### Calculated lattice parameter a and Fermi velocity of crystals of the WC type

I've put the lattice parameter a and Fermi velocity of 10 crystals of the WC type into the table below. The figures come from PBE calculations run in Quantum ESPRESSO 7.5.

```
crystal,a (Å),mean Fermi velocity (×10⁵ m/s)
BeAl,2.707,11.47
LiMg,3.115,8.43
InPd,3.224,7.31
AlNi,2.760,6.24
NbAl,2.940,4.79
AlCo,2.732,4.51
TaC,3.051,3.69
NbC,3.054,3.60
VC,2.839,2.94
TiCo,2.875,2.19
```

The Fermi velocity and the lattice parameter a seem to vary quite independently of each other in these crystals. The series VC 2.839 Å, NbC 3.054 Å, TaC 3.051 Å shows no consistent trend in lattice parameter a down the group.